Calculated longitudinal speed of sound and volume per atom of crystals that contain scandium

Here are 6 crystals that contain scandium with their longitudinal speed of sound and volume per atom. Every value comes from a MACE-MPA-0 calculation run in MACE 0.3.16.

| crystal | longitudinal speed of sound (km/s) | volume per atom (Å³) |
|---|---|---|
| ScTa2VO8 (Imm2) | 6.8 | 11.9 |
| ScPb2AsO6 (P4/mmm) | 5.3 | 13.1 |
| Sc3Ta3Al2N2 (Amm2) | 5.0 | 15.8 |
| Sc3HfAl2Ga2 (C2/m) | 5.3 | 18.8 |
| ScZrAg3Hg3 (Pm) | 3.1 | 20.4 |
| Sc3ZrHf2FeTe2 (Amm2) | 4.1 | 21.4 |

Sc3ZrHf2FeTe2 has the largest volume per atom in the table, at 21.4 Å³, and ScTa2VO8 the smallest, at 11.9 Å³. Look down the table and a trend appears: crystals whose volume per atom is larger usually have a longitudinal speed of sound that is lower. The trend does not hold for Sc3HfAl2Ga2 and Sc3Ta3Al2N2. With 18.8 Å³ against 15.8 Å³, Sc3HfAl2Ga2 is the one whose volume per atom is larger, but its longitudinal speed of sound is higher (5.3 km/s against 5.0 km/s).